**Elastic constant C44 and formation energy of crystals of space group P6_3/mmc**

Here we compare 13 crystals of space group P6_3/mmc. For each, the table gives the elastic constant C44 and formation energy. These were calculated with SevenNet-0, using SevenNet 0.13.0.

| crystal | C44 (GPa) | formation energy (eV/atom) |
|---|---|---|
| AlInS3 | 32.7 | −0.74 |
| Zr2AlC | 48.6 | −0.68 |
| TaB2 | 94.5 | −0.68 |
| AlInSe3 | 19.3 | −0.59 |
| ZrNi2Sb | 41.2 | −0.57 |
| MoB2 | 96.5 | −0.52 |
| Ta3Al3C5 | 101.3 | −0.40 |
| Zr2TiC | 15.9 | −0.38 |
| CuInS2 | 3.8 | −0.37 |
| Zr2TaC | 8.8 | −0.34 |
| CrMo2N | 4.7 | −0.18 |
| NaAgSn | 9.4 | −0.17 |
| In3Co | 13.3 | 0.23 |

A higher formation energy usually means a lower elastic constant C44 in this table. The link is a tendency, not an exact one. One exception is Ta3Al3C5 against AlInS3. Ta3Al3C5 has the higher formation energy (−0.40 eV/atom against −0.74 eV/atom). Yet its elastic constant C44 is higher: 101.3 GPa against 32.7 GPa.

Split the table into two groups. The 4 crystals that contain aluminium average −0.60 eV/atom in formation energy. The rest average −0.33 eV/atom. The formation energy is highest for In3Co (0.23 eV/atom). It is lowest for AlInS3 (−0.74 eV/atom).